Each row is one of 12 oxygen-doped crystals. The columns hold distance to the site's neighbours and change in volume per atom. The values come from PBE calculations run in VASP.

| crystal | crystal structure | defect | mean distance to neighbours (Å) | change in volume (%) |
|---|---|---|---|---|
| C | diamond | O-doped, cell of 54 atoms | 1.7275 | 1.35 |
| GaAlN2 | P-4m2 | O-doped, cell of 32 atoms | 2.0151 | 1.10 |
| TiCrN2 | P4/mmm | O-doped, cell of 32 atoms | 2.1885 | 0.38 |
| HfTiN | Cmmm | O-doped, cell of 24 atoms | 2.2134 | 0.02 |
| Si | diamond | O-doped, cell of 54 atoms | 2.2366 | -1.40 |
| ScInN2 | P3m1 | O-doped, +3.6% biaxial strain in the (0001) plane, cell of 36 atoms | 2.2376 | 0.73 |
| InN | wurtzite | O-doped, cell of 36 atoms | 2.2621 | 0.63 |
| TiMo3N4 | P-6m2 | O-doped, +1.5% biaxial strain in the (0001) plane, cell of 32 atoms | 2.2745 | 0.14 |
| Ta3CN2 | R32 | O-doped, cell of 24 atoms | 2.2788 | 0.17 |
| HfC | rock salt | O-doped, cell of 32 atoms | 2.3735 | -0.27 |
| In2S3 | R-3c | O-doped, cell of 30 atoms | 2.3799 | -2.56 |
| Zr4C3N | Pm-3m | O-doped, cell of 32 atoms | 2.3986 | -0.29 |

The distance to the site's neighbours ranges from 1.7275 Å for O-doped C to 2.3986 Å for O-doped Zr4C3N. Where the change in volume per atom is larger, the distance to the site's neighbours is usually smaller. O-doped Ta3CN2 and O-doped Si are one exception to this. The change in volume per atom of O-doped Ta3CN2 is larger (0.17 % against -1.40 %). Its distance to the site's neighbours is larger (2.2788 Å against 2.2366 Å).